For 18 crystals of space group Amm2, the mean nearest-neighbour distance and formation energy were calculated with PBEsol using VASP 6.6.1. The results are collected in the following table.

```
crystal      mean nearest-neighbour distance (Å)  formation energy (eV/atom)
Ta3V2N5                                   2.1411                      -1.319
In2Ag7Au2Sn                               2.8739                       0.016
Co3PtRu2Si3                               2.3571                      -0.297
Mg2CrSeO8                                 1.7150                      -1.861
BaCaTi2O6                                 1.9984                      -3.220
TaVS5                                     2.2851                      -0.512
SnPbO3                                    2.1043                      -1.482
Mn5Ir2Mo                                  2.4622                      -0.136
In2IBr                                    3.0841                      -0.647
TaReMoP3                                  2.4501                      -0.650
LiLa5Si4                                  2.7756                      -0.535
MoPbO5                                    1.9271                      -1.406
Ti4V4CN7                                  2.0469                      -1.454
Sr3CaZn2N4                                2.0839                      -0.678
CaCdPtSn                                  2.7965                      -0.699
Hf2NbSnO8                                 2.0397                      -2.856
CuAg6Pt7                                  2.7359                      -0.024
Nb2CN                                     2.1831                      -0.943
```

Of the crystals in the table, In2IBr has the largest mean nearest-neighbour distance (3.0841 Å) and Mg2CrSeO8 the smallest (1.7150 Å). In most cases, a crystal with a higher formation energy also has a larger mean nearest-neighbour distance. Comparing Co3PtRu2Si3 with CaCdPtSn gives a counterexample. The formation energy is higher for Co3PtRu2Si3 (-0.297 eV/atom against -0.699 eV/atom), while the mean nearest-neighbour distance is smaller (2.3571 Å against 2.7965 Å). In2IBr and TaReMoP3 have nearly the same formation energy (-0.647 eV/atom and -0.650 eV/atom) but clearly different values of the mean nearest-neighbour distance (3.0841 Å and 2.4501 Å).